What follows is a table of 6 sheets that contain selenium. The band gap, effective hole mass and effective electron mass given for each were calculated in CP2K with rev-vdW-DF2. The crystal structures had been relaxed beforehand with another method, PBE+D3(BJ).

| crystal | form | band gap (eV) | hole mass (mₑ) | electron mass (mₑ) |
|---|---|---|---|---|
| W2MoSe3S3 | 2 layers | 1.160 | 1.1 | 0.800 |
| WSeS | 2 layers | 0.987 | 1.1 | 0.611 |
| ZnSnSe2 | 2 layers | 0.566 | 1.0 | 0.430 |
| MoSe2 | 3 layers | 0.916 | 0.9 | 0.652 |
| ZrSeS | 3 layers | 0.448 | 0.2 | 0.420 |
| HfSe2 | 4 layers | 0.461 | 0.2 | 0.321 |

- The band gap tends to follow the effective hole mass. Crystals whose effective hole mass is larger mostly show a larger band gap, though not in every case.
- One departure from the rule is found in ZnSnSe2, whose effective hole mass of 1.0 mₑ is larger than the 0.9 mₑ of MoSe2, while its band gap of 0.566 eV is smaller than the 0.916 eV of MoSe2.
- The largest band gap in the table belongs to W2MoSe3S3 (1.160 eV), the smallest to ZrSeS (0.448 eV).